SIESTA was used with LDA for all entries. The table holds band gap and effective electron mass. It covers 7 sheets that contain zirconium.

| crystal | form | band gap (eV) | electron mass (mₑ) |
|---|---|---|---|
| ZrIN | 2 layers | 1.1 | 0.248 |
| ZrBrN | 2 layers | 1.7 | 0.283 |
| ZrHf2S6 | single layer | 0.9 | 0.401 |
| ZrS2 | 3 layers | 0.8 | 0.450 |
| ZrNCl | 2 layers | 1.8 | 0.584 |
| ZrMo2O8 | single layer | 3.1 | 0.617 |
| ZrSn2S6 | 2 layers | 0.6 | 0.812 |

There is no clear trend between the band gap and the effective electron mass. High and low values are mixed.